**Crystals that contain silver: formation energy, density and volume per atom**

Using PBE in the unnamed plane-wave code, we obtain the formation energy, density and volume per atom of 6 crystals that contain silver. The table below lists the results.

| crystal | formation energy (eV/atom) | density (g/cm³) | volume per atom (Å³) |
|---|---|---|---|
| CuAg11Sn4 (Fmm2) | -0.01 | 9.39 | 19.1 |
| Ag3HBr2 (P-3m1) | -0.06 | 6.82 | 19.7 |
| Ag2GeS3 (Cmc2_1) | -0.23 | 4.63 | 23.0 |
| Ca2LiAg3 (P-3m1) | -0.25 | 4.84 | 23.5 |
| KAgPdBr4 (Pmmm) | -0.77 | 4.33 | 31.4 |
| Rb3Ag3Bi2 (P-6m2) | 0.08 | 5.48 | 37.8 |

The formation energy is highest for Rb3Ag3Bi2, at 0.08 eV/atom, and lowest for KAgPdBr4, at -0.77 eV/atom. On the whole, the formation energy rises with the density, with some exceptions. An exception is CuAg11Sn4: its density of 9.39 g/cm³ is higher than that of Rb3Ag3Bi2 (5.48 g/cm³), while its formation energy of -0.01 eV/atom is lower than that of Rb3Ag3Bi2 (0.08 eV/atom).